The table lists the effective hole mass and band gap of 7 sheets that contain tungsten, calculated with PBE+D3(BJ) in the unnamed plane-wave code.

```
crystal	form	hole mass (mₑ)	band gap (eV)
W2MoSeS5	single layer	0.482	1.794
WMoSe4	single layer	0.547	1.522
WS2	2 layers	0.878	1.355
W4S3O5	2 layers	0.760	0.927
Cu2WP2Cl2	single layer	2.727	0.832
WMoSe3S	3 layers	1.034	0.778
W2SeS3	3 layers	0.899	0.694
```

The band gap tends to decrease as the effective hole mass increases: crystals whose effective hole mass is larger mostly have a smaller band gap. An exception is Cu2WP2Cl2: its effective hole mass is larger than that of W2SeS3 (2.727 mₑ against 0.899 mₑ), yet its band gap is larger (0.832 eV against 0.694 eV). W2MoSeS5 has the largest band gap of all entries, 1.794 eV, while W2SeS3 has the smallest band gap, 0.694 eV.